Listed below are 19 crystals of space group R-3m with their band gap and volume per atom. The values were calculated in VASP 6.6.1 at the BEEF-vdW level. The mean atomic mass was taken from the formula and was not calculated.

| crystal | band gap (eV) | volume per atom (Å³) | mean atomic mass (u) |
|---|---|---|---|
| ZnCN2 | 2.1 | 11.180 | 26.35 |
| Ti4C3O | 0.0 | 10.243 | 30.44 |
| Zr2AlB6 | 0.0 | 9.810 | 30.48 |
| ZnCdC2N4 | 2.2 | 12.568 | 32.23 |
| CdCN2 | 2.3 | 13.988 | 38.11 |
| CaZrN2 | 0.6 | 13.489 | 39.83 |
| AlAgO2 | 1.5 | 11.531 | 41.71 |
| CaPd4O8 | 0.0 | 14.687 | 45.67 |
| ScAgO2 | 2.2 | 14.400 | 46.21 |
| SrZrN2 | 0.4 | 14.827 | 51.71 |
| Zr4C3O | 0.0 | 13.017 | 52.12 |
| BaZrN2 | 0.0 | 16.171 | 64.14 |
| CoPtO2 | 0.0 | 10.757 | 71.50 |
| Sc2AsTe | 0.0 | 23.313 | 73.11 |
| Al4CoIr2 | 0.0 | 14.652 | 78.76 |
| ZrPbN2 | 0.2 | 15.197 | 81.61 |
| Hf4C3O | 0.0 | 12.506 | 95.75 |
| ScInTe2 | 0.0 | 32.352 | 103.74 |
| CeIr3 | 0.0 | 18.305 | 179.19 |

- The mean atomic mass tended to follow the volume per atom. Crystals whose volume per atom was larger generally showed a higher mean atomic mass.
- The tendency did not hold for CdCN2 and CoPtO2. CdCN2 had a volume per atom of 13.988 Å³ and a mean atomic mass of 38.11 u, while CoPtO2 had 10.757 Å³ and 71.50 u, so the larger volume per atom came with the lower mean atomic mass.
- Of the crystals in the table, ScInTe2 had the largest volume per atom, at 32.352 Å³, and Zr2AlB6 the smallest, at 9.810 Å³.